# Table of density of states near the Fermi level and defect formation energy for point defects in crystals that contain tellurium

For 11 point defects in crystals that contain tellurium, the table gives the density of states near the Fermi level and defect formation energy as calculated with r2SCAN in VASP 6.6.1.

| crystal | crystal structure | defect | DOS within 0.4 eV of the Fermi level (states/eV per atom) | defect formation energy (eV) |
|---|---|---|---|---|
| La4InTe3 | I4/mmm | Te vacancy (site 1 of 2), cell of 31 atoms | 0.534 | 4.683 |
| ReMoTe2S2 | Imm2 | S vacancy (next to 2 Mo and 1 Re), cell of 23 atoms | 0.396 | 3.865 |
| NbWTe4 | – | Nb vacancy, sheet, cell of 35 atoms | 0.380 | 3.156 |
| PtTeSe | P3m1 | Se-on-Pt antisite, cell of 27 atoms | 0.280 | 1.881 |
| Cd3Te2Se | C2 | Cu interstitial, cell of 25 atoms | 0.160 | 1.438 |
| PdTe | NiAs type | Pd interstitial, cell of 33 atoms | 0.514 | 1.407 |
| RuTe2 | Pa-3 | Ru vacancy, cell of 23 atoms | 0.386 | 1.329 |
| Ag3BiTe4 | C2/m | Ag-on-Te antisite (next to 5 Ag and 1 Bi), cell of 24 atoms | 0.405 | 1.082 |
| Ag2Te | P2_1/c | Cu interstitial, cell of 25 atoms | 0.124 | 0.995 |
| TlCu2Te2 | I4/mmm | Cu vacancy, cell of 24 atoms | 0.420 | 0.573 |
| SnTe2 | Fd-3m | Te vacancy, cell of 23 atoms | 0.371 | −0.100 |

Across the table, the density of states near the Fermi level and the defect formation energy vary without a clear pattern between them.